**Calculation results for crystals that contain lutetium, minimum direct gaps**

This table holds calculated minimum direct gaps for 18 crystals that contain lutetium. The method was HSE06, run in the unnamed plane-wave code. The crystal structures were relaxed beforehand with r2SCAN. The mean atomic mass is not a calculated result. It follows from the formula.

```
crystal             mean atomic mass (u)  minimum direct gap (eV)
LuInO3 (R-3c)                         68                     3.17
Lu2Si2O7 (C2/m)                       47                     6.54
LaLuO3 (P-6m2)                        72                     3.49
LuTaO4 (C2/c)                         70                     5.90
LuNbO4 (C2/m)                         55                     5.35
Lu2SnTe (I-42d)                      149                     0.81
LuSc2AlO6 (P-6m2)                     39                     5.27
LaLuGa2O6 (I-42m)                     55                     5.35
LaLuSe3 (Pnma)                       110                     2.89
Lu2O3 (C2/m)                          80                     5.51
Lu3NbO7 (Pnma)                        66                     4.42
LuTa3O9 (Pnma)                        66                     4.28
Lu2Si2O7 (P2_1/m)                     47                     7.00
LaLuSc2O6 (I-42m)                     50                     4.88
Lu2Se3 (Immm)                        117                     2.65
LuAl2BiO6 (P4/mmm)                    53                     4.50
LaLuAl2O6 (P-3m1)                     46                     5.39
LuBiO4 (C2/c)                         75                     2.11
```

The minimum direct gap tends to fall as the mean atomic mass rises. It is mostly smaller where the mean atomic mass is higher. LuTaO4 and LaLuSc2O6 break the tendency. With 70 u, the mean atomic mass of LuTaO4 is higher than the 50 u of LaLuSc2O6. Its minimum direct gap, 5.90 eV, is larger than the 4.88 eV of LaLuSc2O6.